Computed elastic constant C33, shear modulus and Poisson's ratio of selected crystals of space group R-3m that contain oxygen

Listed here are the elastic constant C33, shear modulus and Poisson's ratio of 8 crystals of space group R-3m that contain oxygen, as obtained from SevenNet-l3i5+D3(BJ) calculations run in SevenNet 0.13.0.

| crystal | C33 (GPa) | shear modulus (GPa) | Poisson's ratio |
|---|---|---|---|
| Ba2SrNb2O8 | 188.5 | 14.2 | 0.4091 |
| Nb2Mo2O11 | 29.9 | 23.0 | 0.2732 |
| Cs3RbO2 | 18.1 | 4.4 | 0.3577 |
| Cs2CdS2O6 | 30.0 | 16.3 | 0.2840 |
| Zn2AlIn3O8 | 264.3 | 63.5 | 0.3220 |
| Mg4ZnO5 | 295.9 | 94.9 | 0.2439 |
| Mg2AlGa3O8 | 314.6 | 76.5 | 0.3075 |
| CsNaI2O8 | 42.9 | 6.8 | 0.3043 |

The shear modulus ranges from 4.4 GPa for Cs3RbO2 to 94.9 GPa for Mg4ZnO5. In most cases, the crystals with a higher elastic constant C33 are also those with a higher shear modulus. Compare Ba2SrNb2O8 with Nb2Mo2O11. The elastic constant C33 of Ba2SrNb2O8 is higher (188.5 GPa against 29.9 GPa), while its shear modulus is lower (14.2 GPa against 23.0 GPa), contrary to the tendency.